The table below lists the density of states near the Fermi level, maximum shift of a host atom, outward shift of the neighbours and defect formation energy of 7 point defects in crystals that contain strontium, calculated with PBE in the unnamed code.

```
crystal	crystal structure	defect	DOS within 0.4 eV of the Fermi level (states/eV per atom)	max. shift of a host atom (Å)	mean outward shift of neighbours (Å)	defect formation energy (eV)
BaSrRu2O6	Imm2	O vacancy (site 1 of 3), cell of 29 atoms	0.551	0.4	-0.02	3.33
Sr3Hg2	P4/mbm	Sr vacancy (4-fold site), cell of 29 atoms	0.843	0.2	0.19	0.92
SrCaCu10	P6/mmm	Ca-on-Cu antisite (site 1 of 3), cell of 36 atoms	0.415	0.2	0.15	1.53
BaSrPt2Sb6	Amm2	Pt vacancy (site 1 of 2), cell of 29 atoms	0.453	0.2	0.00	1.03
Sr2CuO3	Immm	O vacancy (next to 2 Cu), cell of 29 atoms	0.145	0.2	-0.07	2.40
SrAu5	P6/mmm	Au vacancy (8-fold site), cell of 53 atoms	0.347	0.1	-0.08	0.71
BaSrNb2O6	P4/mmm	O vacancy (6-fold site), cell of 29 atoms	0.294	0.1	-0.02	6.01
```

The Sr vacancy in Sr3Hg2 tops the table for outward shift of the neighbours with 0.19 Å, while the Au vacancy in SrAu5 comes last with -0.08 Å. Crystals with a larger outward shift of the neighbours generally have a higher density of states near the Fermi level as well, although the trend is not without exceptions.

Compare the Ca-on-Cu antisite in SrCaCu10 with the O vacancy in BaSrRu2O6: the former has the larger outward shift of the neighbours, at 0.15 Å against -0.02 Å, but its density of states near the Fermi level of 0.415 states/eV per atom is lower than the 0.551 states/eV per atom of the O vacancy in BaSrRu2O6. The 3 crystals that contain oxygen have a mean outward shift of the neighbours of -0.04 Å, compared with 0.07 Å for the rest.

Only neutral defects are considered, and atoms added or removed are exchanged with the pure elements.